### Computed band gaps for crystals that contain arsenic

Using GPAW 26.7.0 at the PBEsol+D3(BJ) level, I obtained the band gaps of 6 crystals that contain arsenic, as listed below. I did not relax the structures again, as this had been done beforehand with HSE06. The mean atomic mass is not a result of my calculations. It follows directly from the formula.

| crystal | mean atomic mass (u) | band gap (eV) |
|---|---|---|
| Al2AsP (Pmn2_1) | 40.0 | 1.6 |
| ZnSnAs2 (I-42d) | 83.5 | 0.0 |
| CdSiAs2 (I-42d) | 72.6 | 0.6 |
| In4AsP3 (P3m1) | 78.4 | 0.2 |
| Na3AsSe4 (I-43m) | 57.5 | 0.6 |
| Ga4SbAs3 (Pm) | 78.2 | 0.0 |

In most cases, the crystal with the higher mean atomic mass has the smaller band gap. The tendency does not hold for In4AsP3 and Ga4SbAs3: although the mean atomic mass of In4AsP3 (78.4 u) is higher than that of Ga4SbAs3 (78.2 u), the band gap of In4AsP3 (0.2 eV) is larger than that of Ga4SbAs3 (0.0 eV).